None of the values below were measured. The maximum zone-centre phonon frequency without LO shift, bulk modulus and minimum optical phonon frequency of these 10 crystals that contain nickel were calculated with SevenNet-l3i5 in SevenNet. Of all the numbers in the table, only the mean atomic mass is fixed by the formula instead of calculated.

| crystal | structure | max. phonon at Γ, no LO shift (cm⁻¹) | bulk modulus (GPa) | min. optical phonon at Γ (cm⁻¹) | mean atomic mass (u) |
|---|---|---|---|---|---|
| Ta6FeNi | Pm-3 | 226.3 | 213.35 | 85 | 150 |
| NiPtGe | P6_3/mmc | 244.8 | 182.32 | -85 | 109 |
| Ni3Pd2 | C2/m | 247.1 | 183.76 | 105 | 78 |
| MnFe2Ni9 | P-3m1 | 279.4 | 187.36 | 102 | 58 |
| Ni5Pd | P-6m2 | 306.0 | 221.67 | 60 | 67 |
| FeNiPt | P3m1 | 326.6 | 199.67 | 47 | 103 |
| Ni3Pd3Si2Ge | P-6 | 349.6 | 177.66 | 91 | 69 |
| MnAl4NiRh2 | Cmmm | 373.6 | 155.71 | 83 | 53 |
| MnNi3N | P4/mmm | 544.2 | 120.80 | -286 | 49 |
| NiSnO3 | R3c | 650.6 | 160.97 | 139 | 45 |

By and large, the higher the mean atomic mass, the lower the maximum zone-centre phonon frequency without LO shift. The tendency has exceptions, among them FeNiPt and MnFe2Ni9. Although the mean atomic mass of FeNiPt is higher, at 103 u against 58 u, its maximum zone-centre phonon frequency without LO shift is higher: 326.6 cm⁻¹ against 279.4 cm⁻¹. NiSnO3 tops the list for maximum zone-centre phonon frequency without LO shift with 650.6 cm⁻¹, while Ta6FeNi comes last with 226.3 cm⁻¹.

Reading the table requires one convention: a negative phonon frequency represents an imaginary frequency. Such a frequency means this form of the structure is not stable.